## Table of band gap, Young's modulus and transverse speed of sound, crystals that contain zinc

The table lists band gap, Young's modulus and transverse speed of sound for 12 crystals that contain zinc. All values were calculated with PBE+D3(BJ) in SIESTA.

\begin{tabular}{lrrr}
\hline
crystal & band gap (eV) & Young's modulus (GPa) & transverse speed of sound (km/s) \\
\hline
ZnCdSe2 (P3m1) & 0.9 & 46.51 & 1.78 \\
ZnGeN2 (R-3m) & 0.7 & 268.43 & 3.84 \\
CaZn3O4 (P-43m) & 1.6 & 53.41 & 2.00 \\
ZnSe (wurtzite) & 1.5 & 66.58 & 2.21 \\
ZnSe (P6\_222) & 0.9 & 103.97 & 2.61 \\
MgZn3Se4 (Pmm2) & 1.7 & 56.90 & 2.16 \\
ZnHgTeSe (P3m1) & 0.0 & 37.51 & 1.42 \\
ZnCdTe2 (P3m1) & 0.9 & 42.15 & 1.66 \\
ZnCdHgS3 (P3m1) & 0.7 & 49.48 & 1.81 \\
MgZn3Te2S2 (P3m1) & 0.6 & 52.21 & 2.09 \\
ZnSiN2 (R-3m) & 2.4 & 374.57 & 5.05 \\
CdZnS2 (P3m1) & 1.6 & 62.74 & 2.28 \\
\hline
\end{tabular}

The transverse speed of sound is highest for ZnSiN2 (5.05 km/s) and lowest for ZnHgTeSe (1.42 km/s). Sorted by transverse speed of sound, the crystals show a mostly rising Young's modulus. A crystal with a higher transverse speed of sound usually has a higher Young's modulus. MgZn3Te2S2 and CaZn3O4 break the trend. The transverse speed of sound is higher for MgZn3Te2S2 (2.09 km/s) than for CaZn3O4 (2.00 km/s). The Young's modulus is lower for MgZn3Te2S2 (52.21 GPa) than for CaZn3O4 (53.41 GPa). For the 3 crystals that contain tellurium, the transverse speed of sound averages 1.72 km/s. For the remaining crystals it averages 2.64 km/s.

These calculations do not show whether all of these crystals can be made. Some exist only on paper.